Below are density and volume per atom of 12 crystals that contain gallium. None of the values is measured. They were computed in MACE 0.3.16 with MACE-MPA-0. The formula determines the mean atomic mass. No calculation was involved.

| crystal | structure | density (g/cm³) | mean atomic mass (u) | volume per atom (Å³) |
|---|---|---|---|---|
| GaCu6Pt | P4/mmm | 10.47 | 80.8 | 12.81 |
| Ga2InC2 | I4/mmm | 6.73 | 55.7 | 13.74 |
| GaIn3N4 | Pm | 6.54 | 58.8 | 14.93 |
| GaIn3N4 | Cm | 6.53 | 58.8 | 14.94 |
| ScCrGa2 | P4/mmm | 5.92 | 59.1 | 16.58 |
| GaB5Sb2As4 | Cm | 5.50 | 55.6 | 16.80 |
| GaInTe3 | Cc | 5.47 | 113.5 | 34.46 |
| GaCuO2 | P3m1 | 5.42 | 41.3 | 12.67 |
| Y2GaAsN4 | Pm | 4.92 | 47.3 | 15.96 |
| Ga4CO4 | Cmc2_1 | 4.66 | 39.4 | 14.06 |
| Al2GaAsN2 | P2_1 | 4.44 | 37.8 | 14.13 |
| AlGaAsP | Pm | 3.80 | 50.7 | 22.11 |

The trend is positive. A higher mean atomic mass usually comes with a higher density. Not every pair fits. For GaInTe3, the mean atomic mass is 113.5 u, higher than the 55.7 u of Ga2InC2. Its density of 5.47 g/cm³ is lower than the 6.73 g/cm³ of Ga2InC2. GaInTe3 is less dense than Ga2InC2. This holds despite its heavier atoms. The volume per atom of GaInTe3 is 34.46 Å³. For Ga2InC2 it is 13.74 Å³. Since density is mean atomic mass divided by volume per atom, this explains the result. The 4 crystals that contain arsenic have a mean density of 4.67 g/cm³. The others average 6.47 g/cm³.